### Sheets that contain selenium: computed ionisation energy and electron affinity

Here are the calculated ionisation energy and electron affinity for 12 sheets that contain selenium, obtained with LDA in CP2K. These values rest on structures relaxed with r2SCAN+D3(BJ).

<table>
<tr><th>crystal</th><th>form</th><th>ionisation energy (eV)</th><th>electron affinity (eV)</th></tr>
<tr><td>MoSeS</td><td>4 layers</td><td>5.19</td><td>4.2</td></tr>
<tr><td>Bi2Sb2Te5Se</td><td>2 layers</td><td>5.24</td><td>4.8</td></tr>
<tr><td>Sb6Te7Se2</td><td>single layer</td><td>5.29</td><td>4.7</td></tr>
<tr><td>Mo5Te2Se8</td><td>single layer</td><td>5.33</td><td>3.9</td></tr>
<tr><td>AlIn3Se4</td><td>single layer</td><td>5.47</td><td>3.9</td></tr>
<tr><td>AgBiP2Se6</td><td>2 layers</td><td>5.51</td><td>4.3</td></tr>
<tr><td>GaSe</td><td>2 layers</td><td>5.52</td><td>4.1</td></tr>
<tr><td>InSe</td><td>3 layers</td><td>5.62</td><td>5.0</td></tr>
<tr><td>ZrTi2Sn2Se10</td><td>2 layers</td><td>5.73</td><td>5.7</td></tr>
<tr><td>ZrSeS</td><td>single layer</td><td>6.09</td><td>5.6</td></tr>
<tr><td>ZrSn3Se8</td><td>single layer</td><td>6.13</td><td>6.0</td></tr>
<tr><td>ScSiSe3</td><td>single layer</td><td>6.35</td><td>5.1</td></tr>
</table>

Of the crystals in the table, ScSiSe3 has the highest ionisation energy, 6.35 eV, and MoSeS the lowest ionisation energy, 5.19 eV. As a tendency, a higher ionisation energy goes with a larger electron affinity. GaSe and Bi2Sb2Te5Se go against this. The ionisation energy of GaSe is higher (5.52 eV against 5.24 eV), but its electron affinity is smaller (4.1 eV against 4.8 eV). A further exception is Mo5Te2Se8 compared with MoSeS. Mo5Te2Se8 has the higher ionisation energy (5.33 eV versus 5.19 eV), while its electron affinity of 3.9 eV is smaller than that of MoSeS, which is 4.2 eV. Of the crystals, 3 contain zirconium. Their mean ionisation energy is 5.98 eV, that of the others 5.50 eV.